In the following table, 9 crystals of space group P2/m that contain oxygen are compared by their density of states near the Fermi level, mean nearest-neighbour distance and density, each value calculated with PBEsol in VASP.

| crystal | DOS within 0.2 eV of the Fermi level (states/eV per atom) | mean nearest-neighbour distance (Å) | density (g/cm³) |
|---|---|---|---|
| ZnCoPt2O4 | 0.59 | 1.918 | 11.27 |
| Co2PtPbO4 | 0.27 | 1.966 | 10.75 |
| Cu2PdPtO4 | 0.75 | 1.942 | 9.36 |
| Co2NiPbO4 | 0.37 | 1.935 | 8.60 |
| Ni2AuSbO4 | 0.58 | 1.955 | 8.30 |
| Cu2AuSbO4 | 0.50 | 2.014 | 8.06 |
| Cd2FeAgO4 | 0.31 | 2.106 | 7.58 |
| CrNiPd2O4 | 0.57 | 1.948 | 7.52 |
| NaZnO4 | 0.74 | 1.668 | 3.94 |

- The mean nearest-neighbour distance spans from 1.668 Å for NaZnO4 up to 2.106 Å for Cd2FeAgO4.
- On the whole, a larger mean nearest-neighbour distance goes with a lower density of states near the Fermi level in this table.
- Compared with Co2NiPbO4, Ni2AuSbO4 has the larger mean nearest-neighbour distance (1.955 Å against 1.935 Å). Even so, its density of states near the Fermi level is higher: 0.58 states/eV per atom against 0.37 states/eV per atom.
- ZnCoPt2O4 and Co2NiPbO4 have nearly the same mean nearest-neighbour distance, 1.918 Å and 1.935 Å, but clearly different density of states near the Fermi level, 0.59 states/eV per atom and 0.37 states/eV per atom.